The mean nearest-neighbour distance, maximum zone-centre phonon frequency without LO shift and minimum optical phonon frequency of 10 crystals of space group Fd-3m were obtained from PBE calculations performed with Quantum ESPRESSO and are collected in the table.

| crystal | mean nearest-neighbour distance (Å) | max. phonon at Γ, no LO shift (cm⁻¹) | min. optical phonon at Γ (cm⁻¹) |
|---|---|---|---|
| LiIn | 2.99 | 261.13 | 123 |
| LiAl | 2.75 | 361.33 | 268 |
| Zr3N4 | 2.14 | 760.06 | 72 |
| Hf3N4 | 2.13 | 789.61 | 66 |
| La2Si2O7 | 1.98 | 650.83 | 42 |
| Ge3N4 | 1.95 | 796.57 | 144 |
| SnO2 | 1.93 | 926.72 | -131 |
| Ga2Ge2O7 | 1.93 | 836.13 | -115 |
| WN2 | 1.85 | 1213.00 | 79 |
| TiO2 | 1.82 | 975.01 | 36 |

The largest mean nearest-neighbour distance in the table is found for LiIn (2.99 Å), and the smallest for TiO2 (1.82 Å). Where the mean nearest-neighbour distance is larger, the maximum zone-centre phonon frequency without LO shift is mostly lower. Not every pair fits. For Zr3N4 the mean nearest-neighbour distance is 2.14 Å and the maximum zone-centre phonon frequency without LO shift is 760.06 cm⁻¹. For La2Si2O7 they are 1.98 Å and 650.83 cm⁻¹. The maximum zone-centre phonon frequency without LO shift of Zr3N4 is higher, although its mean nearest-neighbour distance is larger. In the table, imaginary phonon frequencies are given as negative values. Where such values occur, the structure is not stable in this form.